The table lists formation energy, volume per atom and density for 7 crystals that contain gallium, all calculated with PBEsol in GPAW.

| crystal | structure | formation energy (eV/atom) | volume per atom (Å³) | density (g/cm³) |
|---|---|---|---|---|
| Mn2AlGaGe2 | P4mm | -0.189 | 14.5 | 6.7 |
| TiGa2Ag | I-4m2 | -0.217 | 15.9 | 7.7 |
| KZn2Ga | F-43m | 0.300 | 20.5 | 4.9 |
| Ga2CdS4 | I-4 | -0.704 | 22.4 | 4.0 |
| Ga3Tl5 | C2/m | 0.107 | 24.6 | 10.4 |
| Al3Ga5Sb6As2 | Pm | -0.155 | 27.3 | 5.0 |
| GaIn3Te4 | I422 | -0.215 | 29.1 | 6.6 |

Range of formation energy: from -0.704 eV/atom for Ga2CdS4 up to 0.300 eV/atom for KZn2Ga. No clear trend links the formation energy to the density here.